In the table below, 7 crystals of space group P-31m that contain carbon are listed together with their lattice parameter c, volume per atom and density of states near the Fermi level, which were calculated with HSE06 using the unnamed plane-wave code. Unlike the other columns, the mean atomic mass was not calculated but derived from the formula.

| crystal | c (Å) | volume per atom (Å³) | mean atomic mass (u) | DOS within 0.2 eV of the Fermi level (states/eV per atom) |
|---|---|---|---|---|
| V6CN2 | 4.4508 | 10.2 | 38.4 | 0.3 |
| Nb2C | 4.9199 | 13.8 | 65.9 | 0.3 |
| Nb6CN2 | 4.9481 | 13.4 | 66.4 | 0.3 |
| Mo2C | 4.7188 | 12.2 | 68.0 | 0.5 |
| Ta2C | 4.8983 | 13.7 | 124.6 | 0.3 |
| Ta6CN2 | 4.9132 | 13.4 | 125.1 | 0.3 |
| W2C | 4.7370 | 12.3 | 126.6 | 0.4 |

As a rule, the crystals with the larger volume per atom are also those with the larger lattice parameter c. This does not hold for Ta2C and Nb6CN2. The volume per atom of Ta2C is larger (13.7 Å³ against 13.4 Å³), but its lattice parameter c is smaller (4.8983 Å against 4.9481 Å).

Along V6CN2 4.4508 Å, Nb6CN2 4.9481 Å, Ta6CN2 4.9132 Å, where only one element moves down its group, the lattice parameter c does not follow a single direction. The lattice parameter c ranges from 4.4508 Å for V6CN2 to 4.9481 Å for Nb6CN2.